Results for crystals of space group P-6m2: Poisson's ratio, longitudinal speed of sound and bulk modulus

This table records the Poisson's ratio, longitudinal speed of sound and bulk modulus obtained for 12 crystals of space group P-6m2. All values were calculated with PET-OMAD-S in UPET.

| crystal | Poisson's ratio | longitudinal speed of sound (km/s) | bulk modulus (GPa) |
|---|---|---|---|
| Li5Hg | 0.363 | 2.8 | 18 |
| Mg7Zn | 0.281 | 5.3 | 39 |
| BaSrO2 | 0.297 | 4.7 | 78 |
| MgBe7 | 0.174 | 10.3 | 94 |
| InCuAu2 | 0.415 | 3.2 | 119 |
| Nb4Se3S | 0.308 | 5.5 | 153 |
| MgMoN2 | 0.311 | 7.5 | 222 |
| Mo2BAs | 0.241 | 6.9 | 222 |
| Zr3HfN4 | 0.237 | 6.9 | 230 |
| Hf3MoN4 | 0.291 | 5.8 | 269 |
| Pt6RhIr | 0.393 | 4.2 | 284 |
| TaNb3N4 | 0.239 | 7.4 | 302 |

As a tendency, the longitudinal speed of sound was lower for crystals with a higher Poisson's ratio. One exception was MgMoN2: its Poisson's ratio was higher than that of Mg7Zn (0.311 against 0.281), yet its longitudinal speed of sound was higher (7.5 km/s against 5.3 km/s). At 0.415, InCuAu2 showed the highest Poisson's ratio of the table. MgBe7 showed the lowest Poisson's ratio, at 0.174.